Here we have 14 crystals that contain carbon, and for each one the table lists the volume per atom and formation energy, which we calculated with SevenNet-l3i5 in SevenNet 0.13.0.

| crystal | volume per atom (Å³) | formation energy (eV/atom) |
|---|---|---|
| HfWSiC (R3m) | 14.326 | -0.464 |
| LuYIr6C4 (P6/mmm) | 12.991 | 0.105 |
| BaCSNCl (P2_1/m) | 24.547 | -1.174 |
| TiGeC2 (P3m1) | 12.782 | 0.131 |
| TiTaC2 (P-6m2) | 12.697 | -0.609 |
| Gd2CF2 (P-3m1) | 15.820 | -2.415 |
| Hf2CN (C2/m) | 12.170 | -1.447 |
| HfMoC2 (R-3m) | 11.421 | -0.508 |
| SiCO4 (P4/nbm) | 7.214 | -0.848 |
| Th3B2C3 (P2/m) | 16.174 | -0.469 |
| NaLiB2C2 (P-3m1) | 8.674 | -0.235 |
| Si5GeSnC5 (Pm) | 12.561 | 0.194 |
| Ti3V3Si2C4 (P3m1) | 11.267 | -0.747 |
| Nb2CN (P-3m1) | 11.214 | -0.788 |

Formation energy and volume per atom don't seem to be connected in any clear way for these crystals. Among these crystals, Si5GeSnC5 has the highest formation energy, 0.194 eV/atom, while Gd2CF2 has the lowest, -2.415 eV/atom.